Below you'll find density of states near the Fermi level, surface energy and work function for 7 films that contain vanadium. These are calculated values. I used GPAW 26.7.0 with PBE.

\begin{tabular}{lrrrrr}
\hline
crystal & crystal structure & film & DOS within 0.2 eV of the Fermi level (states/eV per atom) & surface energy (J/m²) & work function (eV) \\
\hline
ScVGe4(110) & F222 & 6.6 Å & 0.6 & 1.1 & 4.429 \\
VAl3(100) & I4/mmm & 7.5 Å & 0.6 & 1.9 & 4.458 \\
VB(110) & rock salt & 6.1 Å & 1.0 & 3.9 & 4.256 \\
TaV4(110) & C2/m & 12.2 Å & 1.5 & 2.4 & 4.217 \\
VCo2Si(110) & Heusler & 8.0 Å & 0.7 & 1.9 & 4.664 \\
VFeCoSi(110) & F-43m & 4.0 Å & 1.0 & 2.1 & 4.576 \\
VO2(100) & P4\_2/mnm & 11.5 Å & 0.5 & 0.5 & 5.824 \\
\hline
\end{tabular}

Surface energy and work function tend to go opposite ways. Where the surface energy is higher, the work function is usually smaller. ScVGe4(110) and VFeCoSi(110) are a counterexample. With 2.1 J/m² against 1.1 J/m², VFeCoSi(110) has the higher surface energy. But its work function is larger: 4.576 eV, against 4.429 eV for ScVGe4(110). Of all these crystals, VO2(100) has the largest work function and TaV4(110) the smallest. The values are 5.824 eV and 4.217 eV.